For 11 crystals of space group Pc, the table gives the density, volume per atom and formation energy as calculated with SevenNet-l3i5 in SevenNet 0.13.0. The column of mean atomic mass is derived from the formula and is not a result of the calculations.

```
crystal    density (g/cm³)  volume per atom (Å³)  formation energy (eV/atom)  mean atomic mass (u)
SiGeO4               2.888                15.786                     -2.1947                    27
AlGa3Sb4             5.056                29.691                     -0.1407                    90
Li2AlGaO4            3.346                10.829                     -2.3869                    22
ZrSnS4               4.414                21.203                     -0.7904                    56
HfSiO4               7.518                 9.961                     -3.0147                    45
HfSnS4               5.644                20.860                     -0.8033                    71
TiSnS4               4.118                19.814                     -0.6334                    49
CaLi2ZrS4            2.851                19.904                     -1.5876                    34
HfGeO4               8.130                10.728                     -2.5442                    53
Na2CaZrS4            2.909                21.799                     -1.5360                    38
ScTaO4               7.130                11.253                     -3.1484                    48
```

- In most cases, a crystal whose formation energy is higher also has a larger volume per atom.
- An exception: TiSnS4, with a higher formation energy than Na2CaZrS4 (-0.6334 eV/atom against -1.5360 eV/atom), has a volume per atom of 19.814 Å³, which is smaller than the 21.799 Å³ of Na2CaZrS4.
- The values TiSnS4 -0.6334 eV/atom, ZrSnS4 -0.7904 eV/atom, HfSnS4 -0.8033 eV/atom show the formation energy falling at every step down the group.
- In the table, AlGa3Sb4 has the highest formation energy, at -0.1407 eV/atom, and ScTaO4 has the lowest formation energy, at -3.1484 eV/atom.